Films with (110) faces: calculated band gap, ionisation energy and electron affinity

Using VASP with LDA, band gap, ionisation energy and electron affinity were calculated for 10 films with (110) faces. The table gives the results. Geometries come from an earlier relaxation with PBEsol.

```
crystal       crystal structure                    film  band gap (eV)  ionisation energy (eV)  electron affinity (eV)
ThSiO4(110)                   –  13 Å, O at the surface           4.22                     7.4                   3.145
Y2Si2O7(110)               C2/m                  16.1 Å           4.16                     6.7                   2.517
HfTiO4(110)              Pmc2_1                  10.7 Å           3.07                     7.7                   4.638
SiS2(110)                 I-42d                  13.6 Å           2.35                     6.9                   4.543
SnC(110)            zinc blende         7.1 Å, H-capped           2.10                     4.7                   2.639
CuCl(110)           zinc blende                  11.2 Å           1.54                     5.7                   4.124
GeSe2(110)                I-42d                   8.1 Å           1.41                     6.2                   4.793
SiGe(110)           zinc blende         9.8 Å, H-capped           0.98                     4.6                   3.635
LiAsSe2(110)               C2/m                  10.8 Å           0.47                     5.3                   4.828
Hg2TeSe(110)             Pmc2_1                  11.6 Å           0.28                     5.3                   4.971
```

- At 4.22 eV, the band gap of ThSiO4(110) is the largest in the set, while Hg2TeSe(110) sits at the bottom with 0.28 eV.
- A larger band gap tends to come with a higher ionisation energy in this set.
- Compare SnC(110) with GeSe2(110). The band gap of SnC(110) is 2.10 eV, that of GeSe2(110) 1.41 eV, and yet the ionisation energy of SnC(110) (4.7 eV) is lower than that of GeSe2(110) (6.2 eV).